We used UPET with PET-MAD-S 1.6 to calculate the shear modulus, bulk modulus and elastic constant C33 of 12 crystals that contain molybdenum, and the table summarizes what came out. These calculations do not establish that all the crystals can be made, and some of them exist only on paper.

| crystal | structure | shear modulus (GPa) | bulk modulus (GPa) | C33 (GPa) |
|---|---|---|---|---|
| Mo3Si5C8 | P3m1 | 110.26 | 210.96 | 434.55 |
| PtRhMo6 | P4/mmm | 58.57 | 228.28 | 255.19 |
| W2MoSi3Ge3 | I4mm | 157.50 | 183.08 | 422.69 |
| Ti2MoN3 | P-3m1 | 135.03 | 270.46 | 385.12 |
| TiPtMo2 | P4_2/mmc | 73.28 | 205.82 | 301.24 |
| HfMoSiN | R3m | 76.02 | 189.43 | 338.88 |
| TaMo2N3 | R32 | 117.81 | 236.28 | 461.46 |
| NbMo2 | P-3m1 | 75.57 | 163.90 | 246.49 |
| Sr2WMoO8 | I-4 | 33.25 | 74.59 | 105.16 |
| HfMo3N4 | P-6m2 | 143.78 | 267.75 | 510.25 |
| Zr3Mo3C2N4 | P-3m1 | 129.17 | 252.70 | 563.40 |
| HfMoC | P31m | 111.50 | 222.35 | 382.10 |

As a rule, though not in every case, the crystals with a higher shear modulus are also those with a higher elastic constant C33. W2MoSi3Ge3 and Zr3Mo3C2N4 run against this tendency. Although the shear modulus of W2MoSi3Ge3 is higher, 157.50 GPa as against 129.17 GPa, its elastic constant C33 (422.69 GPa) is lower than that of Zr3Mo3C2N4 (563.40 GPa). The comparison of Ti2MoN3 and Mo3Si5C8 does not fit the tendency either, since Ti2MoN3 has the higher shear modulus, 135.03 GPa against 110.26 GPa, while its elastic constant C33 is lower, 385.12 GPa against 434.55 GPa for Mo3Si5C8. The 5 crystals that contain nitrogen have a mean elastic constant C33 of 451.82 GPa, compared with 306.77 GPa for the others. Of all the crystals listed, Zr3Mo3C2N4 has the highest elastic constant C33 (563.40 GPa) and Sr2WMoO8 the lowest (105.16 GPa).